Each row is one of 9 crystals that contain sulfur. The columns give the volume per atom and longitudinal speed of sound. These are calculated values (LDA, CP2K).

```
crystal,structure,volume per atom (Å³),longitudinal speed of sound (km/s)
BPS2O2,C2,14.3,6.752
Cd4TeSeS2,Pm,27.2,3.797
Cd2HgTe2S,Imm2,30.4,3.293
Sn6SeS5,P-3m1,23.5,4.483
GeAs2Te3S,R3m,24.5,3.721
InS,Pnnm,22.4,3.556
LaS,rock salt,24.2,5.091
GaCuTeS,Cc,21.8,4.628
CdHgTeS,P3m1,29.0,3.243
```

CdHgTeS has the lowest longitudinal speed of sound of all entries. BPS2O2 has the highest longitudinal speed of sound. Compare the volume per atom and longitudinal speed of sound columns. Mostly, where the volume per atom is larger, the longitudinal speed of sound is lower. Take Cd4TeSeS2 and InS. The volume per atom of Cd4TeSeS2 is larger (27.2 Å³ vs. 22.4 Å³), but its longitudinal speed of sound is higher (3.797 km/s vs. 3.556 km/s). This goes against the trend. LDA usually gives volumes slightly smaller than measured. Densities then come out slightly too high.